**Computed volume per atom and formation energy for crystals of four elements**

For 12 crystals of four elements, we calculated the volume per atom and formation energy. The calculations used MACE-MPA-0+D3(BJ) and were carried out in MACE 0.3.16.

```
crystal       structure  volume per atom (Å³)  formation energy (eV/atom)
Sr2ZrHfO6          P4/m                 13.94                     -3.5553
SrCaHf2O6        P4/mmm                 13.79                     -3.5492
InAgTeS              P1                 28.65                     -0.3135
Bi2TeSeS             Pm                 29.39                     -0.3648
Ba2BiSbO6         Fm-3m                 16.11                     -2.2933
SiGeSn2O8          Cmm2                 10.44                     -2.0948
In2CdSe3S            P1                 27.93                     -0.5922
MgZnPbS3           Imm2                 19.87                     -0.8467
MgZnCd2Te4         P3m1                 33.04                     -0.4619
Bi2Sb2Te3Se3         Pm                 30.06                     -0.2752
AlGa2In2Sb5         R3m                 31.06                     -0.0625
Ba2Ti3SnO9       P4/mmm                 12.64                     -3.0193
```

- The formation energy spans a range from -3.5553 eV/atom for Sr2ZrHfO6 to -0.0625 eV/atom for AlGa2In2Sb5.
- As a rule, the formation energy is higher where the volume per atom is larger.
- Sr2ZrHfO6 and SiGeSn2O8 go against this tendency. Sr2ZrHfO6 has the larger volume per atom, 13.94 Å³ against 10.44 Å³. Yet its formation energy is lower, -3.5553 eV/atom against -2.0948 eV/atom.
- Split the table in two. The 5 crystals that contain oxygen average -2.9024 eV/atom in formation energy, and the remaining ones average -0.4167 eV/atom.

Whether all of these crystals can be made is a question these calculations leave open. Some exist only on paper.